The table below lists the volume per atom, band gap, density and density of states near the Fermi level of 7 crystals that contain iodine, which I calculated with r2SCAN in the unnamed plane-wave code.

```
crystal    structure  volume per atom (Å³)  band gap (eV)  density (g/cm³)  DOS within 0.2 eV of the Fermi level (states/eV per atom)
NiI        rock salt                  20.1          0.000            7.658                                                      0.783
Ag5I2N          R-3m                  22.8          0.000            7.339                                                      0.149
Ag2I3           R-3c                  32.3          0.000            6.138                                                      1.083
In4PIO4         C2/m                  18.9          0.000            5.981                                                      0.260
AgHgI2          P3m1                  40.0          0.000            5.831                                                      0.996
LaI2        fluorite                  40.3          0.000            5.391                                                      1.938
Cs2AuAsI6     P4/mmm                  40.5          0.000            5.320                                                      0.261
```

- Where the volume per atom is larger, the density is mostly lower.
- Compare Ag5I2N and In4PIO4. The volume per atom is 22.8 Å³ for Ag5I2N and 18.9 Å³ for In4PIO4, the density 7.339 g/cm³ and 5.981 g/cm³. Here the crystal with the larger volume per atom has the higher density, contrary to the trend.
- For Ag5I2N the volume per atom is larger than for In4PIO4, yet the density is higher. I attribute this to the heavier atoms of Ag5I2N: 101 u on average, compared with 68 u.
- At one end of the range in volume per atom stands Cs2AuAsI6 with 40.5 Å³, at the other In4PIO4 with 18.9 Å³.